## Calculated formation energy, Poisson's ratio, Debye temperature and minimum optical phonon frequency for crystals of space group P4/mmm

The table covers 11 crystals of space group P4/mmm. For each one it lists the formation energy, Poisson's ratio, Debye temperature and minimum optical phonon frequency, as calculated in SevenNet 0.13.0 with SevenNet-l3i5.

| crystal | formation energy (eV/atom) | Poisson's ratio | elastic Debye temperature (K) | min. optical phonon at Γ (cm⁻¹) |
|---|---|---|---|---|
| Ba3HfNb2O9 | -2.96 | 0.288 | 460 | 64 |
| Al2CoRu | -0.66 | 0.315 | 490 | 136 |
| RbLaZr2S6 | -1.57 | 0.323 | 315 | -94 |
| FeNiIr2 | -0.01 | 0.334 | 349 | 84 |
| Al2CoRh | -0.86 | 0.336 | 457 | 132 |
| CoNi6Pd | 0.03 | 0.349 | 418 | 116 |
| ZnCuO2 | -0.65 | 0.357 | 438 | -266 |
| Ti2MnIr | -0.67 | 0.360 | 315 | 114 |
| Al6CuW | -0.09 | 0.397 | 297 | 42 |
| ZnAlW2 | 0.16 | 0.403 | 251 | 81 |
| CuAgCl2 | -0.28 | 0.436 | 146 | -104 |

Compare Debye temperature and Poisson's ratio and you find that the higher the Debye temperature, the lower the Poisson's ratio, in most but not all cases. The tendency does not hold everywhere. Take ZnCuO2 and RbLaZr2S6: ZnCuO2 has the higher Debye temperature, 438 K against 315 K, but its Poisson's ratio of 0.357 is higher than the 0.323 of RbLaZr2S6. The frequencies in the phonon table are real except for the negative ones, which mark imaginary frequencies. A single imaginary frequency is enough to show that the structure is not stable in this form.